This table holds calculated values of volume per atom, formation energy and maximum atomic spin moment for 12 crystals that contain tin. The calculations used PBE and were run in VASP. No calculation was needed for the mean atomic mass, which follows from the formula.

| crystal | structure | volume per atom (Å³) | formation energy (eV/atom) | mean atomic mass (u) | max. spin moment of an atom (μB) |
|---|---|---|---|---|---|
| Lu12Ni2Sn3 | I4/mmm | 25.55 | −0.41 | 151.36 | 0.0 |
| MnCoSn4 | I422 | 19.46 | −0.01 | 98.12 | 2.7 |
| ZnNi2Sn6 | P4/mbm | 21.25 | −0.05 | 99.45 | 0.0 |
| K9Fe2Sn2 | Cmcm | 44.42 | 0.31 | 53.92 | 2.9 |
| TaV6Sn6 | P6/mmm | 18.09 | −0.04 | 92.22 | 0.0 |
| Nb5FeSn2 | I4/mcm | 18.35 | −0.12 | 94.72 | 1.4 |
| Na2CoSnO4 | C2/m | 11.80 | −1.44 | 35.95 | 2.6 |
| Ni3Sn | R-3m | 14.31 | 0.33 | 73.70 | 0.6 |
| VSnSb | Fddd | 20.29 | −0.10 | 97.14 | 0.0 |
| CoSnO3 | R3c | 11.62 | −1.20 | 45.13 | 2.6 |
| Nb8Cr2Si3Sn3 | Fmm2 | 17.28 | −0.27 | 80.48 | 2.1 |
| Zr2Hf3NiSn3 | P6_3/mcm | 20.79 | −0.49 | 125.86 | 0.0 |

At the top of the volume per atom range stands K9Fe2Sn2 with 44.42 Å³. At the bottom stands CoSnO3 with 11.62 Å³. Crystals with a larger volume per atom mostly have a higher mean atomic mass as well. Compare K9Fe2Sn2 and MnCoSn4: the volume per atom is 44.42 Å³ for K9Fe2Sn2 and 19.46 Å³ for MnCoSn4, while the mean atomic mass is 53.92 u and 98.12 u. Against the tendency, the mean atomic mass of K9Fe2Sn2 is lower.